The following table gathers calculated minimum direct gap and effective hole mass for 15 crystals of space group P3m1 that contain sulfur. The calculations were performed in VASP at the r2SCAN+rVV10 level.

```
crystal	minimum direct gap (eV)	hole mass (mₑ)
PtSnS4	1.8	1.223
Hf5Se7S3	1.5	0.293
Sn3SeS5	1.6	0.555
GeBi3SbS7	0.8	0.617
HgPbS2	1.1	0.680
MgPbS2	1.8	0.640
ZrHfS4	1.9	0.815
HfSnSe3S	1.6	0.294
ZrSnSe3S	1.3	1.072
Mo2TeSeS2	1.2	1.019
WMoTe2S2	1.4	0.894
HfPtS4	1.7	1.213
Hf4SeS7	1.4	0.733
HfSnS4	2.1	0.930
Hf3SeS5	1.7	0.329
```

No evident connection between the minimum direct gap and the effective hole mass emerges from these values. The minimum direct gap ranges from 0.8 eV for GeBi3SbS7 to 2.1 eV for HfSnS4.

Calculations of this kind do not reveal whether all of these crystals can actually be made, and some of them exist only on paper.